For 16 crystals that contain sulfur, we calculated the minimum direct gaps with HSE06@PBE, using GPAW, and the results are collected in the table below. The calculations start from structures that had already been relaxed with r2SCAN. Unlike the other columns, the mean atomic mass comes from the formula rather than from the calculations.

| crystal | structure | minimum direct gap (eV) | mean atomic mass (u) |
|---|---|---|---|
| Na4Ag4Te2SeS | I4mm | 0.9 | 74.1 |
| InAgTeS | I2_12_12_1 | 1.0 | 95.6 |
| SnSeS | Imma | 1.1 | 76.6 |
| MgHg4S5 | I-4 | 1.1 | 98.7 |
| Cd3HgS4 | P3m1 | 1.5 | 83.3 |
| Zn2CdSeS2 | P3m1 | 1.6 | 64.4 |
| ZnCdSeS | Pmc2_1 | 1.9 | 72.2 |
| In2HgS4 | I-4 | 2.0 | 79.8 |
| Zr3HfS8 | P-43m | 2.1 | 59.1 |
| CdPbS2 | P3m1 | 2.5 | 95.9 |
| BaLi2GeS4 | I-42m | 3.3 | 44.0 |
| Sr2SnS4 | Ama2 | 3.6 | 60.3 |
| SnS2O6 | Pa-3 | 3.9 | 31.0 |
| LiHS | Pcca | 4.6 | 13.3 |
| LiHS | Pmc2_1 | 4.6 | 13.3 |
| GeS2O6 | P2_1/c | 4.9 | 25.9 |

The largest minimum direct gap in the table belongs to GeS2O6 (4.9 eV), and the smallest belongs to Na4Ag4Te2SeS (0.9 eV). The minimum direct gap and the mean atomic mass largely run against each other, so a larger minimum direct gap mostly comes with a lower mean atomic mass.

The trend does not hold for CdPbS2 and Na4Ag4Te2SeS. Although the minimum direct gap of CdPbS2, 2.5 eV, is larger than that of Na4Ag4Te2SeS, 0.9 eV, its mean atomic mass is higher, at 95.9 u against 74.1 u. For the 3 crystals that contain lithium, the mean minimum direct gap comes to 4.2 eV, against 2.2 eV for all others. These results do not indicate whether each crystal can be made in practice, and some of the structures exist only on paper.